Crystals of space group Pm-3m that contain oxygen: minimum optical phonon frequency, lattice parameter a, maximum zone-centre phonon frequency without LO shift and density

Computed with vdW-DF3-opt2 (Quantum ESPRESSO): minimum optical phonon frequency, lattice parameter a, maximum zone-centre phonon frequency without LO shift and density for 6 crystals of space group Pm-3m that contain oxygen.

```
crystal  min. optical phonon at Γ (cm⁻¹)   a (Å)  max. phonon at Γ, no LO shift (cm⁻¹)  density (g/cm³)
La4O                                  79  5.1642                                270.47            6.892
La3MgO                                77  5.0881                                336.17            5.761
Y4O                                  142  4.9018                                272.59            5.240
Y3MgO                                125  4.7992                                368.90            4.612
Sc3InO                               152  4.4069                                467.43            5.155
Sc3AlO                               228  4.3540                                502.32            3.578
```

The density ranges from 3.578 g/cm³ for Sc3AlO to 6.892 g/cm³ for La4O. A larger lattice parameter a usually goes with a higher density. Y3MgO breaks the pattern relative to Sc3InO, with a larger lattice parameter a (4.7992 Å vs 4.4069 Å) but a lower density (4.612 g/cm³ vs 5.155 g/cm³).